### Results for films that contain molybdenum: surface energy, mean nearest-neighbour distance, density of states near the Fermi level and work function

We ran r2SCAN+rVV10 calculations in the unnamed code for 6 films that contain molybdenum. The table gives the resulting surface energy, mean nearest-neighbour distance, density of states near the Fermi level and work function for each of them.

```
crystal          crystal structure   film  surface energy (J/m²)  mean nearest-neighbour distance (Å)  DOS within 0.2 eV of the Fermi level (states/eV per atom)  work function (eV)
Ta3WMo2(110)                P4/mmm  6.8 Å                    3.4                               2.7497                                                        1.0               4.832
Ti3Al2Mo(11-20)              P-3m1  8.9 Å                    2.5                               2.6708                                                        0.9               4.684
NbWMo2(010)                   Cmm2  4.5 Å                    3.2                               2.5589                                                        0.9               4.597
MoGeO2(11-20)                 R-3m  5.6 Å                    1.2                               2.0231                                                        0.3               4.309
WMoN2(11-20)                  P3m1  8.7 Å                    1.6                               1.9830                                                        0.5               4.186
TaWMo(100)                    I4mm  4.8 Å                    4.1                               2.5853                                                        1.1               3.876
```

Of all crystals here, MoGeO2(11-20) comes out with the lowest surface energy, 1.2 J/m². At the other end is TaWMo(100), with 4.1 J/m². Crystals with a higher surface energy mostly have a higher density of states near the Fermi level as well.